# Table of mean nearest-neighbour distance, density of states near the Fermi level and layer spacing for sheets that contain yttrium

Listed here are 9 sheets that contain yttrium with their mean nearest-neighbour distance, density of states near the Fermi level and layer spacing, as calculated with PBE+D3(BJ) in VASP.

| crystal | form | mean nearest-neighbour distance (Å) | DOS within 0.2 eV of the Fermi level (states/eV per atom) | layer spacing (Å) |
|---|---|---|---|---|
| LaYTe6 | 2 layers | 3.131 | 0.24 | 12.84 |
| YCl | 3 layers | 2.762 | 1.60 | 9.35 |
| YInCl2 | turned 180°, Cl over In | 2.748 | 0.99 | 9.03 |
| YZrCl2 | 2 layers | 2.690 | 0.92 | 9.12 |
| LaYC2I2 | 2 layers | 2.302 | 0.29 | 10.56 |
| YCI | 2 layers | 2.246 | 0.28 | 10.37 |
| Y2C2IBr | 2 layers | 2.210 | 0.28 | 10.10 |
| Y2BBr2N | 2 layers | 2.191 | 0.34 | 9.88 |
| YCBr | 2 layers | 2.175 | 0.27 | 9.81 |

The density of states near the Fermi level ranges from 0.24 states/eV per atom for LaYTe6 to 1.60 states/eV per atom for YCl. Where one crystal has a larger layer spacing than another, its density of states near the Fermi level is usually lower. Compare LaYC2I2 and YCBr. Although the layer spacing of LaYC2I2 (10.56 Å) is larger than that of YCBr (9.81 Å), the density of states near the Fermi level of LaYC2I2 (0.29 states/eV per atom) is higher than that of YCBr (0.27 states/eV per atom). The 3 crystals that contain chlorine have a mean density of states near the Fermi level of 1.17 states/eV per atom. The others average 0.28 states/eV per atom.